## Calculated density and lattice parameter a of crystals with the Heusler structure

Calculations with PBE in VASP 6.6.1 have now been completed for 10 crystals with the Heusler structure, and the table presents the resulting density and lattice parameter a. Unlike the other columns, the mean atomic mass was not calculated but derived from the formula.

```
crystal  density (g/cm³)  a (Å)  mean atomic mass (u)
Li2AlIn              3.7  6.541                  38.9
VAlFe2               6.8  5.701                  47.4
NbAlFe2              7.5  5.909                  57.9
TiFe2Sn              8.4  6.036                  69.6
ScGa2Ru              7.5  6.310                  71.4
TaAlFe2             10.3  5.906                  79.9
LuMgZn2              7.2  6.741                  82.5
Co2AgSn              9.7  6.170                  86.1
LuMnRh2             11.1  6.398                 108.9
VPd2Pb              11.1  6.550                 117.7
```

- The density increases steadily along the series VAlFe2 6.8 g/cm³, NbAlFe2 7.5 g/cm³, TaAlFe2 10.3 g/cm³, in which one element is replaced by the next heavier member of its group.
- Where the mean atomic mass is higher, the density is usually higher too.
- LuMgZn2 and TiFe2Sn form an exception: the higher mean atomic mass belongs to LuMgZn2 (82.5 u, compared with 69.6 u), whereas its density (7.2 g/cm³) is lower than that of TiFe2Sn (8.4 g/cm³).
- Since density is the mean atomic mass divided by the volume per atom, the larger volume per atom of LuMgZn2 (19.143 Å³, against 13.748 Å³ for TiFe2Sn) more than offsets its heavier atoms and makes it the less dense crystal.
- Taking separately the 4 crystals that contain aluminium, one obtains a mean density of 7.1 g/cm³. The other crystals give a mean of 9.2 g/cm³.

Volumes obtained with PBE are usually slightly larger than measured ones, so the densities are slightly too low.